**Table: volume per atom, effective hole mass and effective electron mass of crystals of space group P-6m2 that contain nitrogen**

The following 6 crystals of space group P-6m2 that contain nitrogen were calculated with PBE in Quantum ESPRESSO 7.5. The table gives their volume per atom, effective hole mass and effective electron mass.

| crystal | volume per atom (Å³) | hole mass (mₑ) | electron mass (mₑ) |
|---|---|---|---|
| InAlN2 | 12.919 | 0.6 | 0.13 |
| Al3InN4 | 11.581 | 0.6 | 0.23 |
| GaAlN2 | 10.807 | 0.4 | 0.20 |
| ScAlN2 | 11.882 | 0.4 | 0.26 |
| MgTiIn2N4 | 13.588 | 0.4 | 0.09 |
| YAlN2 | 14.213 | 0.2 | 0.11 |

In general, a larger volume per atom goes with a smaller effective electron mass in this table. ScAlN2 is an exception to this: its volume per atom is larger than that of GaAlN2 (11.882 Å³ against 10.807 Å³), yet its effective electron mass is larger (0.26 mₑ against 0.20 mₑ).